For 9 crystals of three elements, TASK calculations in GPAW yield the effective hole mass, effective electron mass and minimum direct gap shown in the table. The structures are relaxed with rev-vdW-DF2 first and then used as they are.

```
crystal  structure  hole mass (mₑ)  electron mass (mₑ)  minimum direct gap (eV)
ZnGeO2      Cmc2_1             0.8                0.36                     3.05
BaSnO2        P4mm             1.0                0.43                     1.74
MgPbSe2       P3m1             1.0                0.52                     2.40
GeSnO2      Cmc2_1             0.9                0.46                     3.16
HgPbSe2       P3m1             0.7                0.36                     1.52
ZnPbSe2       P3m1             0.5                0.42                     2.12
CdPbSe2       P3m1             0.9                0.41                     2.19
Pb2SeS      P4/nmm             0.2                0.20                     1.31
Ge2SeS      Pmn2_1             0.3                0.28                     1.64
```

At 0.52 mₑ, the effective electron mass of MgPbSe2 is the largest in the set. Pb2SeS has the smallest, 0.20 mₑ. In general, where the effective hole mass is larger, the effective electron mass is larger too. One exception is ZnGeO2 compared with ZnPbSe2. Its effective hole mass is larger (0.8 mₑ against 0.5 mₑ), while its effective electron mass is smaller (0.36 mₑ against 0.42 mₑ).